**Crystals of two elements: maximum zone-centre phonon frequency without LO shift, minimum optical phonon frequency, density and density of states near the Fermi level**

The table lists the maximum zone-centre phonon frequency without LO shift, minimum optical phonon frequency, density and density of states near the Fermi level of 10 crystals of two elements, all calculated with PBEsol in VASP 6.6.1.

| crystal | structure | max. phonon at Γ, no LO shift (cm⁻¹) | min. optical phonon at Γ (cm⁻¹) | density (g/cm³) | DOS within 0.2 eV of the Fermi level (states/eV per atom) |
|---|---|---|---|---|---|
| NiAs2 | fluorite | 175.81 | 169 | 7.2 | 0.3 |
| BaBi3 | Cu3Au type | 113.31 | 46 | 9.8 | 0.6 |
| TiH2 | fluorite | 1312.01 | 1162 | 4.0 | 0.6 |
| KN2 | I4/mmm | 1961.59 | 195 | 2.1 | 0.6 |
| CrTe | NiAs type | 226.41 | 126 | 7.1 | 0.7 |
| Ta2Ag3 | I4/mmm | 177.70 | 68 | 13.5 | 0.7 |
| OsRe3 | Pm-3n | 249.68 | 61 | 21.3 | 0.8 |
| TiRu | P4/nmm | 309.85 | 95 | 8.5 | 0.8 |
| Ni2Pd | I4/mmm | 260.35 | 153 | 10.4 | 1.6 |
| SmH2 | fluorite | 972.24 | 816 | 6.3 | 2.6 |

Where the minimum optical phonon frequency was higher, the maximum zone-centre phonon frequency without LO shift was usually higher too. NiAs2 and OsRe3 went against this. With a minimum optical phonon frequency of 169 cm⁻¹, NiAs2 exceeded OsRe3, at 61 cm⁻¹, yet the maximum zone-centre phonon frequency without LO shift of NiAs2 was 175.81 cm⁻¹ and thus lower than the 249.68 cm⁻¹ of OsRe3. The calculated maximum zone-centre phonon frequency without LO shift was highest for KN2 (1961.59 cm⁻¹) and lowest for BaBi3 (113.31 cm⁻¹).